**Surface energy and mean nearest-neighbour distance of films that contain aluminium**

Values of surface energy and mean nearest-neighbour distance for 6 films that contain aluminium. They were calculated in the chgnet package with CHGNet 0.3.0+D3(BJ).

| crystal | crystal structure | film | surface energy (J/m²) | mean nearest-neighbour distance (Å) |
|---|---|---|---|---|
| AlSb(110) | zinc blende | 8.7 Å | 0.530 | 2.6194 |
| Ga3AlAs4(11-20) | P3m1 | 10.1 Å | 0.518 | 2.4291 |
| Al4GaAs5(100) | Imm2 | 4.0 Å | 0.662 | 2.3973 |
| Al2GaAsP2(11-20) | P3m1 | 5.9 Å | 0.747 | 2.3456 |
| AlP(10-10) | wurtzite | 13.5 Å | 0.739 | 2.3418 |
| AlGa4InN6(010) | Cm | 9.8 Å | 1.351 | 1.9160 |

The highest surface energy is that of AlGa4InN6(010), at 1.351 J/m². The lowest surface energy is that of Ga3AlAs4(11-20), at 0.518 J/m². The mean nearest-neighbour distance mostly runs against the surface energy. A higher surface energy tends to mean a smaller mean nearest-neighbour distance. AlSb(110) goes against this: its surface energy is higher than that of Ga3AlAs4(11-20) (0.530 J/m² against 0.518 J/m²), yet its mean nearest-neighbour distance is larger (2.6194 Å against 2.4291 Å).